The table lists product of resistivity and mean free path and Debye temperature for 9 crystals that contain titanium, calculated at the PBEsol level with the unnamed plane-wave code.

```json
[
  {"crystal": "Ti2TaW", "structure": "Heusler", "resistivity × mean free path (×10⁻¹⁶ Ω m²)": 3.878, "elastic Debye temperature (K)": 235.8},
  {"crystal": "TiAg3", "structure": "P4/mmm", "resistivity × mean free path (×10⁻¹⁶ Ω m²)": 8.834, "elastic Debye temperature (K)": 255.4},
  {"crystal": "TiTaAl2", "structure": "Pmmm", "resistivity × mean free path (×10⁻¹⁶ Ω m²)": 10.014, "elastic Debye temperature (K)": 410.8},
  {"crystal": "TiAlCoCu", "structure": "P4mm", "resistivity × mean free path (×10⁻¹⁶ Ω m²)": 11.066, "elastic Debye temperature (K)": 474.3},
  {"crystal": "Ti3Pd2", "structure": "I4/mmm", "resistivity × mean free path (×10⁻¹⁶ Ω m²)": 10.199, "elastic Debye temperature (K)": 350.2},
  {"crystal": "HfTiSi2Ge2", "structure": "F222", "resistivity × mean free path (×10⁻¹⁶ Ω m²)": 12.889, "elastic Debye temperature (K)": 480.2},
  {"crystal": "TiTaNbRu3", "structure": "P4mm", "resistivity × mean free path (×10⁻¹⁶ Ω m²)": 9.055, "elastic Debye temperature (K)": 383.4},
  {"crystal": "Ti3Cu2W", "structure": "P4/mmm", "resistivity × mean free path (×10⁻¹⁶ Ω m²)": 8.756, "elastic Debye temperature (K)": 332.9},
  {"crystal": "KTiS2", "structure": "P-3m1", "resistivity × mean free path (×10⁻¹⁶ Ω m²)": 17.476, "elastic Debye temperature (K)": 421.8}
]
```

Among these crystals, HfTiSi2Ge2 shows the highest Debye temperature and Ti2TaW the lowest, with 480.2 K and 235.8 K. Crystals with a higher Debye temperature mostly have a larger product of resistivity and mean free path as well. The trend does not hold for TiTaAl2 and Ti3Pd2: with a higher Debye temperature (410.8 K against 350.2 K), TiTaAl2 has a smaller product of resistivity and mean free path (10.014 ×10⁻¹⁶ Ω m² against 10.199 ×10⁻¹⁶ Ω m²). Calculations of this kind cannot confirm that every crystal here can be made. Some exist only on paper.